A table of outward shift of the neighbours and maximum shift of a host atom for point defects in crystals that contain niobium

The table lists the outward shift of the neighbours and maximum shift of a host atom of 11 point defects in crystals that contain niobium, all calculated with PBE+D3(BJ) in the unnamed plane-wave code.

| crystal | crystal structure | defect | mean outward shift of neighbours (Å) | max. shift of a host atom (Å) |
|---|---|---|---|---|
| Nb2TeS3 | Pmn2_1 | Nb vacancy (5-fold site), cell of 23 atoms | -0.10 | 1.393 |
| Nb2W2Se7S | P3m1 | W-on-Nb antisite (site 1 of 2), cell of 48 atoms | -0.04 | 0.073 |
| Nb2SeS3 | P3m1 | S-on-Se antisite (site 1 of 2), cell of 36 atoms | -0.04 | 0.039 |
| NbWTe2Se2 | P3m1 | Nb vacancy, cell of 23 atoms | -0.01 | 0.160 |
| NbW3Se6S2 | Cm | W vacancy (site 1 of 3), cell of 23 atoms | 0.02 | 0.401 |
| Nb2Br5Cl3 | Cm | Br-on-Cl antisite (site 2 of 3), cell of 30 atoms | 0.02 | 0.039 |
| NbW3S8 | Pmm2 | W vacancy (site 2 of 3), cell of 23 atoms | 0.02 | 0.091 |
| NbWO4 | P-6m2 | Nb-on-W antisite, cell of 24 atoms | 0.03 | 0.042 |
| NbWS4 | P-6m2 | W vacancy, cell of 23 atoms | 0.04 | 0.084 |
| NbWSe4 | P-6m2 | Se-on-W antisite, −2.4% biaxial strain in the (0001) plane, cell of 24 atoms | 0.10 | 0.169 |
| Nb2Se3S | P-6m2 | Se vacancy (site 2 of 3), cell of 35 atoms | 0.23 | 0.507 |

Knowing the outward shift of the neighbours of one of these crystals tells us little about its maximum shift of a host atom. Of the crystals in the table, the Se vacancy in Nb2Se3S has the largest outward shift of the neighbours, at 0.23 Å, while the Nb vacancy in Nb2TeS3 has the smallest, at -0.10 Å.